The table gives energy above the bulk and mean nearest-neighbour distance for 8 sheets that contain tungsten, calculated with PBE+D3(BJ) in GPAW 26.7.0.

\begin{tabular}{lrrr}
\hline
crystal & form & energy above the bulk (J/m²) & mean nearest-neighbour distance (Å) \\
\hline
W4Se3S5 & 2 layers & 0.608 & 2.44 \\
W3MoTe7Se & single layer & 0.580 & 2.71 \\
TaWTe4 & 2 layers & 0.669 & 2.73 \\
TaWSe4 & single layer & 0.609 & 2.56 \\
WMoSe4 & single layer & 0.564 & 2.53 \\
NbReWS6 & 2 layers & 0.559 & 2.40 \\
WMoS4 & 3 layers & 0.562 & 2.40 \\
WMo3S8 & single layer & 0.532 & 2.40 \\
\hline
\end{tabular}

As a rule, though not in every case, the crystals with a larger mean nearest-neighbour distance also have a higher energy above the bulk. An exception is W3MoTe7Se. Its mean nearest-neighbour distance, 2.71 Å, is larger than that of W4Se3S5, 2.44 Å, but its energy above the bulk, 0.580 J/m², is lower than the 0.608 J/m² of W4Se3S5.